## Minimum direct gaps calculated for crystals that contain gallium

We calculated the minimum direct gaps of 12 crystals that contain gallium with LDA in CP2K. The results are collected in the table. Structural relaxation was done separately, with PBE, before these calculations. Only the chemical formula is needed for the mean atomic mass, so it is not a result of the calculations.

```
crystal     structure  minimum direct gap (eV)  mean atomic mass (u)
ScGaN2           P3m1                     2.11                    36
ScGaN2           Pmmn                     1.42                    36
Ga2Te3             Cc                     0.58                   104
AlGaBN3          P3m1                     3.24                    25
GaInCdO4          R3m                     0.44                    52
ScGaO3           C2/m                     3.13                    33
Sc4AlGa3N8         Pm                     2.63                    33
YGaP2            P3m1                     0.83                    55
NaGaSi2O6        C2/c                     4.04                    24
ScGa2InO6       P-3m1                     1.97                    40
AlGaIn2O6          R3                     1.93                    42
AlGa2P3          Imm2                     1.73                    43
```

As a tendency, the mean atomic mass is lower for the crystals with a larger minimum direct gap. The tendency fails for AlGaIn2O6 and ScGaN2 (Pmmn). Although AlGaIn2O6 has the larger minimum direct gap, 1.93 eV against 1.42 eV, its mean atomic mass of 42 u is higher than the 36 u of ScGaN2 (Pmmn). Of the crystals listed, NaGaSi2O6 has the largest minimum direct gap (4.04 eV) and GaInCdO4 the smallest (0.44 eV).